# Surface energy and net spin moment per atom of films that contain chromium

The table lists the surface energy and net spin moment per atom of 9 films that contain chromium, calculated with r2SCAN in GPAW 26.7.0.

| crystal | crystal structure | film | surface energy (J/m²) | net moment per atom (μB) |
|---|---|---|---|---|
| HfTiCrN3(010) | Imm2 | 8.6 Å | 1.3 | 0.403 |
| NbCrO4(100) | I-4m2 | 7.7 Å | 0.8 | 0.500 |
| Nb2CrCN2(010) | Imm2 | 8.6 Å | 1.3 | 0.511 |
| NaCrS2(11-20) | R-3m | 5.3 Å | 1.1 | 0.583 |
| YCrO3(001) | Pnma | 10.4 Å | 1.8 | 0.600 |
| NaCrSe2(11-20) | R-3m | 5.6 Å | 0.8 | 0.750 |
| CrCuS2(11-20) | R3m | 6.9 Å | 0.8 | 0.750 |
| KCrS2(11-20) | R-3m | 7.2 Å | 0.7 | 0.750 |
| CsCrCl3(100) | C2/m | 6.2 Å | 0.1 | 0.800 |

YCrO3(001) has the highest surface energy in the table, 1.8 J/m², and CsCrCl3(100) the lowest, 0.1 J/m². The surface energy and the net spin moment per atom largely move in opposite directions. YCrO3(001) breaks the pattern relative to NbCrO4(100). Its surface energy is higher (1.8 J/m² against 0.8 J/m²), and still its net spin moment per atom is larger (0.600 μB against 0.500 μB).